VASP calculations with PBE gave the mean nearest-neighbour distance and net spin moment per atom of the 14 crystals that contain sulfur tabulated below.

| crystal | structure | mean nearest-neighbour distance (Å) | net moment per atom (μB) |
|---|---|---|---|
| CoNi2SO6 | R3 | 1.8123 | 0.300 |
| V4AlS8 | F-43m | 2.2924 | 0.385 |
| Cr2CuS4 | C2/m | 2.3176 | 0.350 |
| FeCu2SnS4 | I-42m | 2.3264 | 0.490 |
| Sc2VS4Cl2 | I4/mmm | 2.3973 | 0.111 |
| NaCoCuS2 | P3m1 | 2.4161 | 0.518 |
| TlCo2S2 | I4/mmm | 2.4397 | 0.353 |
| CaMnS3 | I4/m | 2.4557 | 0.049 |
| BaCoSnS4 | I-4 | 2.4598 | 0.429 |
| Mn2TeS | R3m | 2.4963 | 2.416 |
| Mn2SeS | C2/m | 2.5949 | 0.000 |
| Mn2SeS | R-3m | 2.5953 | 0.000 |
| ErS | P6_3/mmc | 2.7296 | 1.107 |
| EuPbS2 | R-3m | 2.9569 | 1.750 |

Similar mean nearest-neighbour distance does not imply similar net spin moment per atom: BaCoSnS4 and Mn2TeS have 2.4598 Å and 2.4963 Å but 0.429 μB and 2.416 μB. The net spin moment per atom shows no clear dependence on the mean nearest-neighbour distance in these data.